For 13 crystals of space group Cc, the band gaps below were calculated with LAK in VASP 6.6.1. A separate method, r2SCAN, was used to relax the structures first. The mean atomic mass follows directly from the formula and is not a calculated value.

| crystal | mean atomic mass (u) | band gap (eV) |
|---|---|---|
| SiO2 | 20.0 | 6.0 |
| Si5GeN8 | 23.2 | 5.2 |
| NbVO5 | 32.0 | 2.5 |
| Si3Ge2SnN8 | 32.9 | 3.6 |
| Si5GeP8 | 32.9 | 1.1 |
| SnSiO4 | 35.1 | 3.7 |
| HfSi3Ge2N8 | 37.1 | 3.9 |
| TiSeS | 53.0 | 1.5 |
| Nb3AsP2 | 69.3 | 0.0 |
| AgHgAsS3 | 79.9 | 1.7 |
| AlIn3As4 | 83.9 | 1.1 |
| ZnSnSbP | 84.2 | 0.8 |
| InAuSn3 | 133.6 | 0.0 |

The mean band gap is 3.9 eV among the 6 crystals that contain silicon and 1.1 eV among the rest. As a tendency, the band gap is smaller where the mean atomic mass is higher. HfSi3Ge2N8 and NbVO5 go against it. Although the mean atomic mass of HfSi3Ge2N8 (37.1 u) is higher than that of NbVO5 (32.0 u), its band gap (3.9 eV) is larger than the 2.5 eV of NbVO5.